Table of ionisation energy, surface energy, minimum direct gap and electron affinity for films with (110) faces

The table below lists the ionisation energy, surface energy, minimum direct gap and electron affinity of 9 films with (110) faces, all calculated with PBE in CP2K.

| crystal | crystal structure | film | ionisation energy (eV) | surface energy (J/m²) | minimum direct gap (eV) | electron affinity (eV) |
|---|---|---|---|---|---|---|
| RbKCl2(110) | P4/mmm | 9.8 Å | 6.042 | 0.11 | 4.75 | 1.287 |
| Li3PSe2S2(110) | Fmm2 | 11.6 Å | 5.996 | 0.32 | 2.16 | 3.867 |
| SnS2(110) | I-42d | 15.2 Å | 6.577 | 0.49 | 1.46 | 5.131 |
| BP(110) | zinc blende | 14.4 Å | 5.599 | 1.98 | 1.40 | 5.146 |
| InSb(110) | zinc blende | 4.7 Å | 4.823 | 0.29 | 1.33 | 3.786 |
| CdSe(110) | zinc blende | 11.0 Å | 5.642 | 0.27 | 1.23 | 4.409 |
| HfSnS4(110) | Imma | 5.2 Å | 6.088 | 0.36 | 1.07 | 5.121 |
| InAs(110) | zinc blende | 8.8 Å | 4.891 | 0.44 | 0.78 | 4.109 |
| HgSe(110) | zinc blende | 8.9 Å | 5.339 | 0.12 | 0.61 | 4.734 |

In most cases, a larger electron affinity goes together with a higher surface energy. One deviation concerns HgSe(110) and Li3PSe2S2(110), where the electron affinity is larger for HgSe(110) (4.734 eV, compared with 3.867 eV for Li3PSe2S2(110)) but the surface energy of HgSe(110) (0.12 J/m²) is lower than that of Li3PSe2S2(110) (0.32 J/m²). Across the table, the surface energy ranges from 0.11 J/m² for RbKCl2(110) to 1.98 J/m² for BP(110). A similar electron affinity does not guarantee a similar surface energy: BP(110) and HfSnS4(110) have 5.146 eV and 5.121 eV, respectively, but 1.98 J/m² and 0.36 J/m².